What follows are the calculated formation energy and mean nearest-neighbour distance of 14 crystals of four elements. The method was PBEsol, and the program was Quantum ESPRESSO 7.5. The calculations did not produce the mean atomic mass. It follows from the formula of each crystal.

| crystal | structure | mean atomic mass (u) | formation energy (eV/atom) | mean nearest-neighbour distance (Å) |
|---|---|---|---|---|
| ScGa2InO6 | P-3m1 | 40 | -2.301 | 1.9787 |
| InCuSnO4 | Imma | 52 | -1.238 | 2.0555 |
| SrCaZr2O6 | Amm2 | 41 | -3.308 | 2.0992 |
| CoNi3Si2Ge2 | Pm | 55 | -0.467 | 2.2863 |
| Co2Ni6Si3Ge | P3m1 | 52 | -0.464 | 2.3088 |
| GaCuSiSe4 | Ama2 | 68 | -0.391 | 2.3157 |
| TiCo6Si5Ge | P-6m2 | 47 | -0.582 | 2.3443 |
| Zn3CdHgS5 | R3m | 67 | -0.622 | 2.3586 |
| Ni2Pt2SiGe3 | Pm | 94 | -0.497 | 2.3735 |
| Ga2InAs2P | Imm2 | 73 | -0.286 | 2.4176 |
| Cu2ZnSnSe4 | I-42m | 78 | -0.360 | 2.4178 |
| Tl2SnAs2S6 | P-3 | 79 | -0.315 | 2.4542 |
| Cs2LiAsBr6 | P4/mmm | 83 | -1.337 | 2.8241 |
| SrPb3Se2S2 | R-3m | 116 | -0.920 | 3.0031 |

As a rule, the mean nearest-neighbour distance is larger where the mean atomic mass is higher. Compare CoNi3Si2Ge2 with TiCo6Si5Ge. The mean atomic mass is 55 u for CoNi3Si2Ge2 and 47 u for TiCo6Si5Ge. The mean nearest-neighbour distance is 2.2863 Å for CoNi3Si2Ge2 and 2.3443 Å for TiCo6Si5Ge. So CoNi3Si2Ge2 has the higher mean atomic mass but the smaller mean nearest-neighbour distance. At the top of the mean nearest-neighbour distance scale sits SrPb3Se2S2, with 3.0031 Å. At the bottom sits ScGa2InO6, with 1.9787 Å.

These results say nothing about whether each crystal can be made. Some of them are purely theoretical.